### Density and c-axis product of resistivity and mean free path across crystals that contain copper

For 11 crystals that contain copper, we calculated the density and c-axis product of resistivity and mean free path. The calculations used r2SCAN and were carried out in the unnamed plane-wave code.

\begin{tabular}{lrrr}
\hline
crystal & structure & density (g/cm³) & c-axis product of resistivity and mean free path (×10⁻¹⁶ Ω m²) \\
\hline
BaNiCu2 & R3m & 6.54 & 32.1 \\
TaCuIr2 & P4/mmm & 18.20 & 29.0 \\
TaAlCoCu & P4mm & 10.45 & 28.1 \\
BaAl3Cu & I4mm & 4.26 & 21.2 \\
ZrTaCu2 & P-6m2 & 10.25 & 20.4 \\
LuCu2Si2 & I4/mmm & 7.92 & 18.8 \\
Cu2Ru & I4/mmm & 10.28 & 18.1 \\
SrCuPdGe2 & I-4m2 & 6.97 & 10.9 \\
Cu2Pt & I4/mmm & 13.99 & 10.3 \\
Cu3Si & I4/mmm & 7.83 & 10.0 \\
Cu2Pd & I4/mmm & 10.23 & 8.9 \\
\hline
\end{tabular}

The density spans a range from 4.26 g/cm³ for BaAl3Cu to 18.20 g/cm³ for TaCuIr2. The c-axis product of resistivity and mean free path and the density do not follow each other in any obvious way. The 3 crystals that contain tantalum have a mean density of 12.97 g/cm³. The others average 8.50 g/cm³.